**Lattice parameters b for crystals of space group I222**

Calculations with PBEsol in the unnamed plane-wave code gave the lattice parameters b shown here. The table contains 8 crystals of space group I222. No calculation was needed for the mean atomic mass. The formula determines it.

| crystal | b (Å) | mean atomic mass (u) |
|---|---|---|
| BaAg2GeSe4 | 7.2237 | 92.70 |
| InTlS2 | 7.6812 | 95.83 |
| ZnHg5Te6 | 7.7030 | 152.83 |
| GaInTe2 | 8.1344 | 109.94 |
| Al2GaInTe4 | 8.1413 | 93.61 |
| KNaAlGaTe4 | 8.2757 | 83.65 |
| MgZnSi2O6 | 9.4484 | 24.18 |
| ZrTi2NbGe4O16 | 9.8943 | 34.43 |

The largest lattice parameter b in the table belongs to ZrTi2NbGe4O16, at 9.8943 Å. The smallest belongs to BaAg2GeSe4, at 7.2237 Å. In most cases, the crystal with the higher mean atomic mass has the smaller lattice parameter b. Some pairs break this pattern. Against the trend, the lattice parameter b of GaInTe2 is larger than that of BaAg2GeSe4, at 8.1344 Å against 7.2237 Å. This holds although the mean atomic mass of GaInTe2 is higher, at 109.94 u against 92.70 u.